In this experiment 6 crystals that contain molybdenum were calculated with vdW-DF-C09 in SIESTA 5.4.2, and their minimum direct gap and effective hole mass are set out below. Structural relaxation preceded these calculations and was done with rev-vdW-DF2. The mean atomic mass is fixed by the composition and is not an outcome of the calculations.

| crystal | minimum direct gap (eV) | hole mass (mₑ) | mean atomic mass (u) |
|---|---|---|---|
| Mo4Te7Se (Pm) | 0.813 | 1.79 | 113.0 |
| WMoO6 (Pmc2_1) | 2.221 | 1.69 | 47.0 |
| MoS2 (P6_3/mmc) | 1.681 | 0.77 | 53.4 |
| W2Mo2TeSe7 (P3m1) | 0.843 | 1.47 | 103.3 |
| WMo3Te5Se3 (P3m1) | 0.546 | 1.00 | 112.2 |
| WMo3Te6Se2 (P3m1) | 0.690 | 1.51 | 116.3 |

On the whole, the mean atomic mass is lower where the minimum direct gap is larger. A departure from this is found for Mo4Te7Se and WMo3Te5Se3. Although the minimum direct gap of Mo4Te7Se is larger (0.813 eV versus 0.546 eV), its mean atomic mass is higher (113.0 u versus 112.2 u).